The following table gives volume per atom and density for 13 crystals that contain oxygen, as calculated by UPET at the PET-OMAD-S level. Mean atomic mass is derived from the formula, not from the calculations.

```
crystal	structure	volume per atom (Å³)	mean atomic mass (u)	density (g/cm³)
KCNO	R3m	19.9	20.3	1.69
TaBiO4	Cmmm	14.1	75.7	8.91
BaCaTi2O6	P4/mmm	11.9	36.9	5.14
Bi2SO2	P-3m1	18.1	96.4	8.83
Cs6Cl4O	R-3c	37.3	86.8	3.87
YAlO3	Imma	10.1	32.8	5.39
LiTa2HO6	R3	9.5	46.6	8.12
TiSO	Cmmm	14.0	32.0	3.81
Y2GaInO6	R3	12.7	45.8	5.99
Ti2GePbO6	P4/mmm	11.7	47.2	6.70
Al4CdO7	C2/c	12.2	27.7	3.76
Ba2ZrTiO6	P4/mmm	13.6	51.0	6.24
V2PNO	P2/m	14.3	32.6	3.79
```

Among the crystals listed, density is highest for TaBiO4 and lowest for KCNO, with 8.91 g/cm³ and 1.69 g/cm³ respectively. The data show a general tendency for mean atomic mass to increase as density increases.

The tendency does not hold for LiTa2HO6 compared with Cs6Cl4O. Although LiTa2HO6 has the higher density (8.12 g/cm³, against 3.87 g/cm³ for Cs6Cl4O), its mean atomic mass of 46.6 u is lower than the 86.8 u of Cs6Cl4O. Cs6Cl4O is less dense than LiTa2HO6 even though its atoms are heavier. The reason is that they take up more room: 37.3 Å³ per atom against 9.5 Å³. With density values of 3.87 g/cm³ and 3.81 g/cm³, Cs6Cl4O and TiSO are close in density. Their mean atomic mass differs clearly: 86.8 u against 32.0 u.